**The electron affinity, surface energy and band gap of films with (100) faces**

Listed below are 10 films with (100) faces with their electron affinity, surface energy and band gap, each worked out in Quantum ESPRESSO with PBEsol.

\begin{tabular}{lrrrrr}
\hline
crystal & crystal structure & film & electron affinity (eV) & surface energy (J/m²) & band gap (eV) \\
\hline
MgSiN2(100) & Pna2\_1 & 5.3 Å & 2.5 & 1.859 & 2.393 \\
PbClF(100) & P4/nmm & 8.1 Å & 2.9 & 0.285 & 3.804 \\
BaTa2O6(100) & Pbam & 9.1 Å & 3.1 & 0.828 & 2.799 \\
Sc3Ga2N5(100) & C2/m & 13.5 Å & 3.5 & 2.732 & 0.847 \\
AlIn4SbP4(100) & I-4 & 18.7 Å & 3.6 & 0.824 & 0.998 \\
LiSnSb(100) & Cmc2\_1 & 6.4 Å & 3.7 & 0.422 & 0.320 \\
Ta2O5(100) & Pmmn & 9.6 Å & 3.8 & 0.840 & 2.330 \\
LiMnPO4(100) & I-4 & 7.2 Å & 4.0 & 0.621 & 1.656 \\
Ga3Sb2P(100) & Imm2 & 8.3 Å & 4.0 & 0.583 & 0.751 \\
AlIn2As3(100) & I-4m2 & 6.3 Å & 4.8 & 0.665 & 0.234 \\
\hline
\end{tabular}

On the whole, crystals with a larger electron affinity have a smaller band gap, though not every pair follows this. Not every crystal fits, though. Ta2O5(100) has a larger electron affinity than Sc3Ga2N5(100) (3.8 eV against 3.5 eV), yet a larger band gap (2.330 eV against 0.847 eV). The electron affinity ranges from 2.5 eV for MgSiN2(100) up to 4.8 eV for AlIn2As3(100).